### Calculated formation energy and volume per atom of crystals of space group Pmmn

The formation energy and volume per atom reported here for 17 crystals of space group Pmmn are calculated values. I obtained them with PBE+U, as implemented in VASP 6.6.1, and list them in the table. Unlike the other columns, the mean atomic mass is not a result of the calculations but is fixed by the formula.

```
crystal     formation energy (eV/atom)  mean atomic mass (u)  volume per atom (Å³)
SrV3O7                           −2.71                    32                  14.7
LiNbV2O8                         −2.53                    27                  12.6
Na3V4O8                          −2.37                    27                  11.8
Na2LiCr4O8                       −2.23                    26                  11.1
BaCrNiO4                         −2.13                    45                  13.8
Li5CrO4                          −2.08                    15                  10.1
MgCrNiO4                         −2.03                    28                  10.6
NaLi4CrO4                        −1.97                    17                  11.3
K4NaCrO4                         −1.57                    30                  19.8
K5FeO4                           −1.53                    32                  20.6
ZnFe2O3                          −1.52                    38                  10.6
GdNi8As2P3                       −0.54                    62                  13.3
EuIn3AuHg2                       −0.33                   156                  26.0
Eu3Gd2Al5                        −0.28                    91                  26.6
NdEuSi9                          −0.15                    50                  19.5
NdGdPb9                          −0.10                   197                  32.8
GdMoC3                            0.23                    58                  12.6
```

I observe a general tendency for the mean atomic mass to be higher in crystals whose volume per atom is larger, with some exceptions. This does not hold for K4NaCrO4 and GdMoC3. Although K4NaCrO4 has the larger volume per atom (19.8 Å³ against 12.6 Å³), its mean atomic mass (30 u) is lower than that of GdMoC3 (58 u). I note that such calculations cannot tell whether each of these crystals can actually be made, and some exist only as hypothetical structures.